The table below covers 8 crystals of four elements. The density, mean nearest-neighbour distance and formation energy in it were calculated with SevenNet-0, using SevenNet 0.13.0. The mean atomic mass column is just worked out from the formula of each crystal.

| crystal | structure | density (g/cm³) | mean nearest-neighbour distance (Å) | formation energy (eV/atom) | mean atomic mass (u) |
|---|---|---|---|---|---|
| AlIn2SbP2 | I4mm | 5.11 | 2.59 | -0.070 | 73 |
| Mn2ZnAl4Ni | Pmmm | 5.28 | 2.60 | -0.295 | 43 |
| CoNiSiGe | Pmn2_1 | 7.18 | 2.33 | -0.418 | 55 |
| MgZn2CdTe4 | Cm | 4.99 | 2.72 | -0.588 | 97 |
| LiSbSeO | R3m | 5.33 | 2.50 | -0.840 | 56 |
| La2Pd4AsP3 | Amm2 | 7.85 | 2.55 | -0.996 | 87 |
| KScHf2O6 | Pmm2 | 6.18 | 2.08 | -3.151 | 54 |
| LaLuAl2O6 | Imm2 | 7.22 | 1.99 | -3.327 | 46 |

Now compare mean nearest-neighbour distance with density: crystals with a larger mean nearest-neighbour distance mostly have a lower density. If you compare La2Pd4AsP3 with KScHf2O6, it goes against the trend. La2Pd4AsP3 has the larger mean nearest-neighbour distance (2.55 Å against 2.08 Å), and still its density (7.85 g/cm³) is higher than that of KScHf2O6 (6.18 g/cm³). The density spans from 4.99 g/cm³ for MgZn2CdTe4 up to 7.85 g/cm³ for La2Pd4AsP3.